For 8 films with (110) faces the table gives density of states near the Fermi level, work function and net spin moment per atom. The numbers were calculated with PBEsol, run in SIESTA. The crystal structures were relaxed beforehand with PBE, a different method from the one used here.

| crystal | crystal structure | film | DOS within 0.2 eV of the Fermi level (states/eV per atom) | work function (eV) | net moment per atom (μB) |
|---|---|---|---|---|---|
| Al2CoNi(110) | P4/mmm | 8.2 Å | 0.6 | 4.728 | 0.046 |
| MnGa(110) | P4/mmm | 7.7 Å | 0.9 | 4.464 | 1.460 |
| AlFe(110) | CsCl type | 4.1 Å | 0.9 | 4.294 | 1.115 |
| VAu4(110) | I4/m | 13.8 Å | 1.0 | 4.910 | 0.495 |
| FeNi(110) | P4/mmm | 5.3 Å | 1.0 | 4.452 | 1.747 |
| BeCo(110) | CsCl type | 5.5 Å | 1.1 | 4.977 | 0.371 |
| CoNiCu(110) | I4mm | 7.1 Å | 1.1 | 4.572 | 0.793 |
| Fe2NiRu(110) | P4/mmm | 8.4 Å | 1.4 | 4.604 | 1.743 |

Looking at work function, the range runs from 4.294 eV for AlFe(110) up to 4.977 eV for BeCo(110). Net spin moment per atom and work function roughly move against each other: where the net spin moment per atom is larger, the work function is mostly smaller. Fe2NiRu(110) breaks this: its net spin moment per atom is larger than that of AlFe(110), 1.743 μB against 1.115 μB, yet its work function is larger, 4.604 eV against 4.294 eV. For the 3 crystals that contain iron, the mean work function comes to 4.450 eV. The others average 4.730 eV.